### Computed minimum direct gaps in crystals that contain lithium

Calculations with HSE06 in VASP give the minimum direct gaps of the 6 crystals that contain lithium listed here. Structural relaxation was done beforehand with PBE, a different method from that of the calculations themselves. The column for mean atomic mass is derived from the formula rather than from the calculations.

| crystal | mean atomic mass (u) | minimum direct gap (eV) |
|---|---|---|
| Li2TiMoO6 (Pmm2) | 25.37 | 3.027 |
| Li3SnC2 (Imm2) | 27.26 | 1.363 |
| Li4I3Cl (Pm-3m) | 55.49 | 5.394 |
| LiGaSe2 (R3m) | 58.65 | 0.820 |
| LiCdAs (half-Heusler) | 64.76 | 0.596 |
| LiInTe2 (R3m) | 94.24 | 0.649 |

Of the crystals in the table, Li4I3Cl has the largest minimum direct gap at 5.394 eV, and LiCdAs has the smallest, at 0.596 eV. Crystals with a higher mean atomic mass tend to have a smaller minimum direct gap. Li4I3Cl and Li2TiMoO6 go against this tendency. The mean atomic mass of Li4I3Cl is higher (55.49 u against 25.37 u), while its minimum direct gap is larger: 5.394 eV against 3.027 eV.